The following table contains calculated values of the ionisation energy, electron affinity and band gap for 10 films with (100) faces. The calculations were performed in SIESTA 5.4.2 with WC. The crystal structures used here had previously been relaxed with PBEsol.

| crystal | crystal structure | film | ionisation energy (eV) | electron affinity (eV) | band gap (eV) |
|---|---|---|---|---|---|
| TiCrO4(100) | Pmn2_1 | 5.8 Å | 5.429 | 5.2 | 0.3 |
| MgSiO3(100) | C2/m | 5.2 Å | 6.386 | 3.6 | 2.8 |
| HfTiO4(100) | C2/m | 15.2 Å | 5.746 | 3.6 | 2.2 |
| ZnCd2SeS2(100) | Imm2 | 6.1 Å | 5.888 | 3.8 | 2.1 |
| GaIn4Sb5(100) | Imm2 | 9.1 Å | 4.473 | 3.7 | 0.7 |
| LiSiNO(100) | Pca2_1 | 7.8 Å | 6.061 | 2.5 | 3.6 |
| Mg3Br4F2(100) | I4/mmm | 7.7 Å | 7.224 | 3.1 | 4.2 |
| BaCa2As2(100) | Cmc2_1 | 9.3 Å | 2.589 | 2.0 | 0.6 |
| ZnO(100) | P4_2/mnm | 5.5 Å | 5.287 | 3.5 | 1.7 |
| BaCdAsF(100) | P4/nmm | 10.9 Å | 3.444 | 2.5 | 1.0 |

- At 7.224 eV, the ionisation energy of Mg3Br4F2(100) is the highest in this set. That of BaCa2As2(100), at 2.589 eV, is the lowest.
- The data indicate that ionisation energy and band gap tend to increase together. A higher ionisation energy is mostly accompanied by a larger band gap.
- This does not hold for TiCrO4(100) and BaCdAsF(100). The ionisation energy is 5.429 eV for TiCrO4(100) and 3.444 eV for BaCdAsF(100), whereas the band gap is 0.3 eV for TiCrO4(100) and 1.0 eV for BaCdAsF(100), so that the band gap of TiCrO4(100) is smaller.